This table holds the band gap, shear modulus, mean nearest-neighbour distance and bulk modulus for 11 crystals of three elements. None of it is measured: the numbers were computed with GFN1-xTB, using tblite.

```
crystal          band gap (eV)  shear modulus (GPa)  mean nearest-neighbour distance (Å)  bulk modulus (GPa)
B6PN5 (P31m)               5.4                279.9                                 1.62               320.5
CuAgCl2 (R3m)              1.7                  7.5                                 2.43                48.5
Si4PbC5 (Cm)               1.8                117.0                                 1.95               183.0
B6P5N (P31m)               2.4                155.9                                 1.82               186.8
Si2PbN4 (Imma)             0.6                129.4                                 1.88               183.1
CuAg3I4 (R-3m)             1.6                 18.6                                 3.00                62.5
TiSi3C4 (R3m)              0.7                 92.6                                 1.92               190.6
CuAg3Cl4 (R-3m)            0.8                 12.4                                 2.70                66.7
LiW3S6 (P-3m1)             0.0                 42.4                                 2.44                73.1
Si2PbN4 (Cc)               1.5                 63.8                                 1.80               145.4
B3PN2 (Cmc2_1)             4.8                239.3                                 1.66               275.8
```

The mean nearest-neighbour distance ranges from 1.62 Å for B6PN5 up to 3.00 Å for CuAg3I4. Crystals with a higher shear modulus tend to have a smaller mean nearest-neighbour distance, though this is a tendency and not a strict rule.

For Si4PbC5 and Si2PbN4 (Cc) the rule breaks down. The shear modulus is 117.0 GPa for Si4PbC5 and 63.8 GPa for Si2PbN4 (Cc), while the mean nearest-neighbour distance is 1.95 Å for Si4PbC5 and 1.80 Å for Si2PbN4 (Cc), so the mean nearest-neighbour distance of Si4PbC5 is larger. Another case is CuAg3I4 against CuAgCl2. With 18.6 GPa, CuAg3I4 has a higher shear modulus than CuAgCl2 with 7.5 GPa, and still the mean nearest-neighbour distance of CuAg3I4, 3.00 Å, is larger than that of CuAgCl2, 2.43 Å.